Crystals that contain silicon: calculated band gaps

Using r2SCAN+D3(BJ) within VASP 6.6.1, we calculated the band gaps of 15 crystals that contain silicon. The results are collected in the table. All calculations were performed on structures previously relaxed at the PBE level. The mean atomic mass listed in the table is derived from the composition rather than from the calculations.

```
crystal,band gap (eV),mean atomic mass (u)
BaIn4Si3 (P4/mmm),0.00,85
SiGe5P8 (Pm),0.00,46
BaMg4Si3 (P4/mmm),0.00,40
Si2Ge2SnC (Cm),0.00,55
ZnAg2SiSe4 (P1),0.85,78
Si2C3 (I-4m2),1.50,18
CdSiO3 (R32),2.12,38
SiGe5N8 (Pm),2.82,36
Ga2SiO5 (Pnnm),3.83,31
Si2GeN4 (P2_1/m),4.07,26
Si3GeO8 (P2/m),4.17,24
SiGeO4 (P2_1),4.61,27
SiO2 (rutile),5.96,20
SiO2 (P6_222),6.14,20
SiO2 (P3_121),6.31,20
```

With some exceptions, the crystals with a larger band gap show a lower mean atomic mass. This tendency is not without exceptions. Although SiGeO4 has the larger band gap (4.61 eV against 1.50 eV for Si2C3), its mean atomic mass of 27 u is higher than that of Si2C3, 18 u. Crystals that contain oxygen, 7 in number, show a mean band gap of 4.73 eV, whereas the others show a mean of 1.16 eV.